## Results for crystals that contain titanium: density of states near the Fermi level and maximum atomic spin moment

This table gives the density of states near the Fermi level and maximum atomic spin moment of 11 crystals that contain titanium as calculated with AM05 in SIESTA. Structural relaxation was not part of these runs. It had been done before, with PBEsol.

```
crystal	structure	DOS within 0.2 eV of the Fermi level (states/eV per atom)	max. spin moment of an atom (μB)
TiNbCo4	F-43m	1.5	0.01
TiNbCo6	P-6m2	1.3	0.00
Ti3Co2Cu2	I4/mmm	0.9	0.38
TiCoGe	P-62m	0.8	0.00
TiOF	R-3m	0.7	0.91
TiAu2	I4/mmm	0.7	0.04
Ti2V2Mn2FeCo	P4mm	0.7	0.19
TiMnGa2	Cmmm	0.7	2.40
TiNbO4	I-4m2	0.6	0.37
TiCr2S4	C2/m	0.5	2.59
TiVO4	Cmmm	0.5	0.90
```

Averaged over the 3 crystals that contain niobium, the density of states near the Fermi level is 1.1 states/eV per atom, and over the remaining ones it is 0.7 states/eV per atom. The maximum atomic spin moment and the density of states near the Fermi level move mostly in opposite directions: a larger maximum atomic spin moment usually goes with a lower density of states near the Fermi level. Compare Ti3Co2Cu2 with TiAu2: although Ti3Co2Cu2 has the larger maximum atomic spin moment, 0.38 μB as opposed to 0.04 μB, its density of states near the Fermi level (0.9 states/eV per atom) is higher than that of TiAu2 (0.7 states/eV per atom).